The table gives the mean nearest-neighbour distance and Young's modulus of 12 crystals of two elements, all of which I computed at the LDA level using VASP.

```
crystal    structure  mean nearest-neighbour distance (Å)  Young's modulus (GPa)
IrRu          P4/mmm                                2.671                    621
NbN        NiAs type                                2.208                    506
AlCo       CsCl type                                2.424                    309
GaP      zinc blende                                2.336                    139
AlP        NiAs type                                2.503                    133
RhSn2       fluorite                                2.718                     98
LaSe       rock salt                                2.991                     95
InP             R-3m                                2.371                     85
GaBi     zinc blende                                2.714                     59
SrHg       CsCl type                                3.343                     50
LiMg3          Fm-3m                                2.983                     49
LiMg       CsCl type                                2.909                     46
```

In terms of mean nearest-neighbour distance, SrHg (3.343 Å) and NbN (2.208 Å) mark the two ends of the set. Crystals with a higher Young's modulus tend to have a smaller mean nearest-neighbour distance. An exception: IrRu has a higher Young's modulus than GaP (621 GPa against 139 GPa), yet its mean nearest-neighbour distance of 2.671 Å is larger than the 2.336 Å of GaP.